**Values of density of states near the Fermi level and minimum optical phonon frequency for crystals of space group R-3m**

Below are 7 crystals of space group R-3m with their density of states near the Fermi level and minimum optical phonon frequency. The values come from calculations with PBEsol, run in the unnamed plane-wave code. The mean atomic mass needs no calculation. The formula alone fixes it.

```
crystal   DOS within 0.2 eV of the Fermi level (states/eV per atom)  mean atomic mass (u)  min. optical phonon at Γ (cm⁻¹)
Cd4TeS3                                                        0.16                 84.18                            49.05
In2CO                                                          0.19                 64.41                           -69.11
Al4CuPt                                                        0.35                 61.09                            93.36
InCu2N                                                         0.50                 63.98                            67.36
Ti3Co4Ag                                                       0.80                 60.90                           121.40
Sc3S2                                                          0.96                 39.80                           134.03
NiW                                                            1.08                121.27                           108.61
```

The density of states near the Fermi level and the minimum optical phonon frequency tend to go together. A higher density of states near the Fermi level usually comes with a higher minimum optical phonon frequency. This does not hold for In2CO and Cd4TeS3. In2CO has the higher density of states near the Fermi level of the two, 0.19 states/eV per atom against 0.16 states/eV per atom. Its minimum optical phonon frequency of -69.11 cm⁻¹ is lower than the 49.05 cm⁻¹ of Cd4TeS3. Of these crystals, Sc3S2 has the highest minimum optical phonon frequency, at 134.03 cm⁻¹. In2CO has the lowest minimum optical phonon frequency, at -69.11 cm⁻¹. Negative frequencies in the table stand for imaginary ones. An imaginary frequency means the structure is not stable in this form.